None of the numbers below were measured. The minimum direct gap, electron affinity, ionisation energy and surface energy of these 9 films that contain arsenic were calculated with PBE in VASP 6.6.1.

| crystal | crystal structure | film | minimum direct gap (eV) | electron affinity (eV) | ionisation energy (eV) | surface energy (J/m²) |
|---|---|---|---|---|---|---|
| AlGaIn3As3N2(010) | Cm | 5.8 Å | 0.587 | 4.4 | 5.0 | 0.5 |
| BaGa2As2(010) | P2_1/c | 5.1 Å | 0.959 | 2.7 | 3.4 | 0.6 |
| Ga4As3P(010) | Cm | 10.1 Å | 0.964 | 4.1 | 5.0 | 0.6 |
| Ga3AsP2(010) | Imm2 | 5.9 Å | 0.987 | 4.8 | 5.1 | 0.8 |
| Al5As2P3(100) | Imm2 | 7.9 Å | 1.380 | 4.2 | 5.6 | 0.8 |
| Ga2In3As2P3(010) | Cm | 4.1 Å | 1.845 | 3.6 | 5.3 | 0.4 |
| Al4As3F3(010) | Cm | 7.9 Å | 1.874 | 3.8 | 5.7 | 0.5 |
| Al2Ga3As3P2(100) | Imm2 | 4.0 Å | 1.885 | 3.6 | 5.5 | 0.5 |
| AlAs(110) | zinc blende | 4.1 Å | 2.118 | 3.7 | 5.6 | 0.6 |

Look down the table and a trend appears: crystals whose ionisation energy is higher usually have a minimum direct gap that is larger. The trend does not hold for Al5As2P3(100) and Al2Ga3As3P2(100). With 5.6 eV against 5.5 eV, Al5As2P3(100) is the one whose ionisation energy is higher, but its minimum direct gap is smaller (1.380 eV against 1.885 eV).